**Results for sheets that contain tellurium: minimum direct gap and electron affinity**

The table below lists the minimum direct gap and electron affinity of 14 sheets that contain tellurium, which we calculate with HSE06 in VASP. The crystal structures come from an earlier relaxation with rev-vdW-DF2.

| crystal | form | minimum direct gap (eV) | electron affinity (eV) |
|---|---|---|---|
| GeBi2Te4 | 2 layers | 1.0 | 4.175 |
| Sb4Te3Se3 | 2 layers | 0.6 | 4.556 |
| WMoTe4 | 3 layers | 1.4 | 3.708 |
| Pb2TeSe | single layer | 1.4 | 3.291 |
| FeTe2C2N2 | single layer | 3.0 | 2.717 |
| WTe2 | 3 layers | 1.5 | 3.596 |
| GeSb2Te4 | 2 layers | 0.7 | 4.136 |
| PbBi2Te4 | parallel, Te over a deeper Te | 1.0 | 4.340 |
| ZnBi2Te4 | single layer | 1.6 | 4.296 |
| PbSb2Te4 | single layer | 1.3 | 4.245 |
| MoTe2 | turned 180°, Te over Te | 1.7 | 3.599 |
| GeTe | single layer | 1.1 | 4.438 |
| Sb2Te2Se | 2 layers | 0.5 | 4.576 |
| SnSb2Te4 | single layer | 1.0 | 4.226 |

The electron affinity and the minimum direct gap largely run against each other: a larger electron affinity usually comes with a smaller minimum direct gap. Compared with GeSb2Te4, ZnBi2Te4 has a larger electron affinity, 4.296 eV against 4.136 eV, but a minimum direct gap that is larger, 1.6 eV against 0.7 eV. Splitting the table, we find a mean electron affinity of 4.348 eV for the 5 crystals that contain antimony and of 3.796 eV for the rest.